Calculated values of volume per atom, density and minimum direct gap for 8 crystals of two elements follow. Method: WC, program: GPAW 26.7.0. Mean atomic mass needs no calculation. The formula fixes it.

| crystal | structure | volume per atom (Å³) | density (g/cm³) | minimum direct gap (eV) | mean atomic mass (u) |
|---|---|---|---|---|---|
| LiF | wurtzite | 10.453 | 2.1 | 7.38 | 13.0 |
| MgF2 | rutile | 10.937 | 3.2 | 6.97 | 20.8 |
| NaF | rock salt | 12.539 | 2.8 | 6.24 | 21.0 |
| CrSi2 | P6_422 | 11.701 | 5.1 | 0.51 | 36.1 |
| BAs | zinc blende | 13.631 | 5.2 | 3.27 | 42.9 |
| ZnS | P6_3mc | 19.204 | 4.2 | 2.07 | 48.7 |
| MgTe | wurtzite | 33.349 | 3.8 | 2.40 | 76.0 |
| CuI | wurtzite | 26.684 | 5.9 | 1.16 | 95.2 |

Crystals with a higher density mostly have a smaller minimum direct gap. Compare BAs with ZnS: density 5.2 g/cm³ and 4.2 g/cm³, minimum direct gap 3.27 eV and 2.07 eV. Here the higher density comes with the larger minimum direct gap.

CrSi2: density 5.1 g/cm³, minimum direct gap 0.51 eV. BAs: density 5.2 g/cm³, minimum direct gap 3.27 eV. Close in density, far apart in minimum direct gap. LiF has the largest minimum direct gap in the table, 7.38 eV, and CrSi2 the smallest, 0.51 eV.